Below are the mean nearest-neighbour distance and shear modulus for 15 crystals of three elements. All values come from PET-OMat-S+D3(BJ) calculations that I ran in UPET 0.3.1.

| crystal | mean nearest-neighbour distance (Å) | shear modulus (GPa) |
|---|---|---|
| Ti3Si3N8 (R-3m) | 1.91 | 99 |
| TaV3O10 (P1) | 1.78 | 68 |
| HfSO (P2_13) | 2.24 | 58 |
| WMo3S8 (Pmm2) | 2.40 | 37 |
| Ca3Se2S (P-6m2) | 2.89 | 33 |
| TaIrS4 (Pmn2_1) | 2.39 | 30 |
| Ga3InSb4 (P-43m) | 2.69 | 25 |
| CuInS2 (P-4m2) | 2.34 | 24 |
| Bi4TeSe5 (Cm) | 2.92 | 17 |
| Cd2SeS (P-4m2) | 2.57 | 15 |
| GaIn3Se4 (Cm) | 2.59 | 15 |
| Hg3Te2Se (P3m1) | 2.76 | 12 |
| HgPbTe2 (R3m) | 2.90 | 7 |
| TiPbI6 (R3) | 2.81 | 7 |
| CdHg3I8 (P-42m) | 2.83 | 6 |

Bi4TeSe5 has the largest mean nearest-neighbour distance in the table, at 2.92 Å, and TaV3O10 the smallest mean nearest-neighbour distance, at 1.78 Å. Sorting the table by mean nearest-neighbour distance puts most crystals in roughly the reverse order by shear modulus, so a larger mean nearest-neighbour distance usually means a lower shear modulus. One exception is Ca3Se2S: its mean nearest-neighbour distance is larger than that of Cd2SeS (2.89 Å against 2.57 Å), yet its shear modulus is higher (33 GPa against 15 GPa).